Table of volume per atom, Poisson's ratio, shear modulus and transverse speed of sound: crystals that contain platinum

The table lists 6 crystals that contain platinum with their volume per atom, Poisson's ratio, shear modulus and transverse speed of sound, all calculated with EAM in LAMMPS 22 Jul 2025.

\begin{tabular}{lrrrrr}
\hline
crystal & structure & volume per atom (Å³) & Poisson's ratio & shear modulus (GPa) & transverse speed of sound (km/s) \\
\hline
NiPd2Pt2 & Cm & 14.0 & 0.380 & 66.16 & 2.1 \\
Cu3AgPt2 & Amm2 & 13.3 & 0.367 & 45.94 & 1.8 \\
Co3Ni3Pt2 & P-4m2 & 11.6 & 0.363 & 60.56 & 2.1 \\
Fe3NiPdPt & Amm2 & 12.4 & 0.360 & 48.82 & 2.0 \\
Ta8Ni3Pt & Ibam & 16.0 & 0.356 & 54.32 & 1.9 \\
Co2NiCu4Pt & P4mm & 11.8 & 0.324 & 54.84 & 2.2 \\
\hline
\end{tabular}

The shear modulus ranges from 45.94 GPa for Cu3AgPt2 up to 66.16 GPa for NiPd2Pt2. Sorting by shear modulus roughly sorts by transverse speed of sound as well, in the same direction. NiPd2Pt2 and Co2NiCu4Pt go the other way. Although the shear modulus of NiPd2Pt2 is higher (66.16 GPa versus 54.84 GPa), its transverse speed of sound of 2.1 km/s is lower than the 2.2 km/s found for Co2NiCu4Pt.